This table lists the electron affinity, minimum direct gap and ionisation energy of 6 films that contain selenium, calculated with WC in PySCF. Before the present calculations, each structure was relaxed with PBEsol.

| crystal | crystal structure | film | electron affinity (eV) | minimum direct gap (eV) | ionisation energy (eV) |
|---|---|---|---|---|---|
| Hg3SeS2(110) | – | 12 Å, Se at the surface | 4.91 | 0.35 | 5.263 |
| GeSnTeSe(11-20) | R3m | 8.4 Å | 4.05 | 0.72 | 4.646 |
| InAgSe2(100) | P4/nmm | 7.9 Å | 4.47 | 0.35 | 4.619 |
| Pb5TeSe4(100) | C2/m | 12.6 Å | 3.98 | 0.60 | 4.555 |
| BaSe(001) | rock salt | 13.1 Å | 2.42 | 1.87 | 4.288 |
| CsKSe(110) | half-Heusler | 14.2 Å | 1.54 | 1.76 | 3.212 |

The ionisation energy and the electron affinity broadly increase together: where the ionisation energy is higher, the electron affinity is usually larger. One case that departs from this is GeSnTeSe(11-20), whose ionisation energy of 4.646 eV exceeds the 4.619 eV of InAgSe2(100), while its electron affinity of 4.05 eV is smaller than the 4.47 eV of InAgSe2(100). Values of the electron affinity lie between 1.54 eV, for CsKSe(110), and 4.91 eV, for Hg3SeS2(110).